**Calculated net spin moment per atom, Fermi velocity and degree of spin polarisation near the Fermi level of crystals that contain iron**

For 6 crystals that contain iron, the net spin moment per atom, Fermi velocity and degree of spin polarisation near the Fermi level were calculated with PBEsol, using GPAW. The results are given in the table below. The structures entering these calculations were taken from an earlier relaxation with LDA. The mean atomic mass is given by the formula of each crystal and does not come from the calculations.

```
crystal	structure	net moment per atom (μB)	mean Fermi velocity (×10⁵ m/s)	degree of spin polarisation (%)	mean atomic mass (u)
MnFe2Si	Heusler	0.752	1.34	97.36	48.7
LiFeS2	P-3m1	0.243	1.35	89.37	31.7
TiFeCoRe	P4mm	0.569	1.89	27.86	87.2
MnFe	CsCl type	1.470	3.21	55.03	55.4
FeO	rock salt	1.973	3.26	62.13	35.9
Fe3Rh	R-3m	2.065	3.66	1.14	67.6
```

On the whole, a higher Fermi velocity goes together with a larger net spin moment per atom in this table. The tendency does not hold for every pair. For LiFeS2, the Fermi velocity is higher than for MnFe2Si (1.35 ×10⁵ m/s and 1.34 ×10⁵ m/s), but the net spin moment per atom is smaller (0.243 μB and 0.752 μB).